Record of mean nearest-neighbour distance, surface energy, band gap and work function for films with (11-20) faces

Below: mean nearest-neighbour distance, surface energy, band gap and work function for 10 films with (11-20) faces, as calculated with PBE in GPAW.

```
crystal,crystal structure,film,mean nearest-neighbour distance (Å),surface energy (J/m²),band gap (eV),work function (eV)
ScTaC2(11-20),R-3m,6.4 Å,2.10,2.99,0.0,3.5
TaP(11-20),WC type,11.6 Å,2.51,2.55,0.0,4.2
GeSiC2(11-20),R3m,6.4 Å,1.70,1.76,0.0,4.7
NaCoO2(11-20),R-3m,7.3 Å,2.00,1.58,0.0,3.3
PdRuSi4(11-20),R-3m,8.1 Å,2.43,1.13,0.0,4.6
ScAl2P3(11-20),P-6m2,5.4 Å,2.44,1.04,0.0,4.6
LiAuSn(11-20),P6_3/mmc,4.7 Å,2.77,0.60,0.0,4.1
LiCrSeS(11-20),R3m,3.6 Å,2.35,0.49,0.0,4.8
Al4P2S3(11-20),P-6m2,15.1 Å,2.31,0.38,0.0,4.9
Ni2AsI(11-20),P-6m2,5.6 Å,2.38,0.27,0.0,4.7
```

The mean nearest-neighbour distance was largest for LiAuSn(11-20) (2.77 Å) and smallest for GeSiC2(11-20) (1.70 Å). No clear tendency linked the mean nearest-neighbour distance to the surface energy among these crystals.